Table of minimum direct gap and volume per atom: crystals that contain oxygen

The table lists 9 crystals that contain oxygen with their minimum direct gap and volume per atom, all calculated with PBE in VASP.

```
crystal,structure,minimum direct gap (eV),volume per atom (Å³)
Sc4S3O3,P2/m,0.24,16.02
NbInO4,I-4m2,2.21,14.54
SnO2,I-42d,2.29,23.08
PbZrO3,I4/mcm,2.33,14.44
K3As5O9,P31m,3.06,21.56
Li5NbO5,C2/m,3.21,9.89
LiTaO3,P6_322,3.29,10.06
Hf3SnO8,I-42m,3.68,11.42
Al2SiO5,Pnnm,4.84,11.03
```

The minimum direct gap is largest for Al2SiO5 (4.84 eV) and smallest for Sc4S3O3 (0.24 eV). The minimum direct gap and the volume per atom tend to run against each other. A larger minimum direct gap usually comes with a smaller volume per atom. This does not hold for SnO2 against Sc4S3O3. With 2.29 eV its minimum direct gap is larger than the 0.24 eV of Sc4S3O3, but its volume per atom is larger: 23.08 Å³ compared with 16.02 Å³. A similar minimum direct gap does not mean a similar volume per atom: SnO2 and PbZrO3 have minimum direct gaps of 2.29 eV and 2.33 eV but volumes per atom of 23.08 Å³ and 14.44 Å³.

Volumes from PBE tend to be a little larger than measured ones, which makes the densities a little too low.